We calculated the minimum direct gap and ionisation energy of 17 films that contain beryllium with HSE06@PBE, using GPAW. The table shows the results. The crystal structures had been relaxed with PBEsol before these calculations.

```
crystal            crystal structure                     film  minimum direct gap (eV)  ionisation energy (eV)
BeSiP2(11-20)                    R3m                   10.8 Å                     1.60                   5.685
ZnBeO2(110)                    I-42d                    4.5 Å                     4.67                   7.728
BeTe(110)                zinc blende                   13.9 Å                     2.82                   5.570
BeSe(110)                zinc blende                    5.4 Å                     3.23                   6.621
Be2CdHgS4(11-20)                P3m1                    9.3 Å                     2.56                   6.239
BeO(110)                    P4_2/mnm                    4.9 Å                     6.84                   8.617
ZnBeTeS(010)                      Cm                    3.9 Å                     4.09                   6.431
Be3Te2Se(110)                      –  12 Å, Se at the surface                     2.79                   5.568
Be5Sn5As4P6(110)                   –  10 Å, As at the surface                     1.04                   5.260
Be5Sn5Sb4P6(110)                   –  10 Å, Sb at the surface                     1.04                   4.785
Be3Te2S(110)                       –   12 Å, S at the surface                     2.57                   5.458
Mg2Be4P3N(010)                    Cm                    7.0 Å                     2.28                   5.238
MgBeO2(11-20)                   P3m1                   10.5 Å                     5.06                   6.581
ZnBe2CdTe3Se(010)                 Cm                   10.3 Å                     2.88                   5.921
BeSnP2(110)                    I-42d                    3.8 Å                     2.14                   5.823
Be3Te2O(110)                       –   12 Å, O at the surface                     1.37                   4.903
K2Be2AsP(11-20)                P-6m2                    3.8 Å                     2.22                   3.862
```

The ionisation energy and the minimum direct gap tend to rise together: a higher ionisation energy usually goes with a larger minimum direct gap. Compared with K2Be2AsP(11-20), Be5Sn5As4P6(110) has a higher ionisation energy (5.260 eV against 3.862 eV) but a smaller minimum direct gap (1.04 eV against 2.22 eV), which runs against the trend. The comparison of BeSnP2(110) and Be3Te2S(110) gives one more exception. For BeSnP2(110), the ionisation energy is 5.823 eV and the minimum direct gap is 2.14 eV, while for Be3Te2S(110) they are 5.458 eV and 2.57 eV, so here the higher ionisation energy comes with a minimum direct gap that is smaller. On average, the ionisation energy is 6.957 eV for the 4 crystals that contain oxygen and 5.574 eV for the rest. Among these crystals, the ionisation energy is highest for BeO(110) (8.617 eV) and lowest for K2Be2AsP(11-20) (3.862 eV).